### Summary of Young's modulus, longitudinal speed of sound and Poisson's ratio for crystals that contain arsenic

Listed below are 10 crystals that contain arsenic together with their Young's modulus, longitudinal speed of sound and Poisson's ratio. Each value comes from a calculation with PBE in VASP.

```
crystal     structure  Young's modulus (GPa)  longitudinal speed of sound (km/s)  Poisson's ratio
B4SbAs2P        P-42m                  267.5                               7.529            0.149
Li4Zn4AsP3      P-43m                  114.3                               5.681            0.189
Li2Zn2AsP       P-4m2                  107.8                               5.359            0.193
Al2SbAs           R3m                   82.9                               5.082            0.254
Mg3As2          P-3m1                   60.0                               4.951            0.313
Ni2SbAs         P-6m2                  109.5                               4.660            0.350
AlIn4As3P2        R3m                   74.4                               4.459            0.276
AlGaIn2As4      P-4m2                   77.6                               4.410            0.263
AlIn4As5           Cm                   70.5                               4.202            0.279
Cs5Ca2As3      I4/mmm                   25.5                               2.788            0.256
```

The Young's modulus and the longitudinal speed of sound mostly move in the same direction. A crystal with a higher Young's modulus usually also has a higher longitudinal speed of sound. Compare AlGaIn2As4 and Mg3As2: the Young's modulus is higher for AlGaIn2As4 (77.6 GPa as opposed to 60.0 GPa), yet the longitudinal speed of sound of AlGaIn2As4 is lower, at 4.410 km/s against 4.951 km/s.

The Young's modulus ranges from 25.5 GPa for Cs5Ca2As3 to 267.5 GPa for B4SbAs2P. The 3 crystals that contain antimony have a mean Young's modulus of 153.3 GPa. For the others, the mean is 75.7 GPa.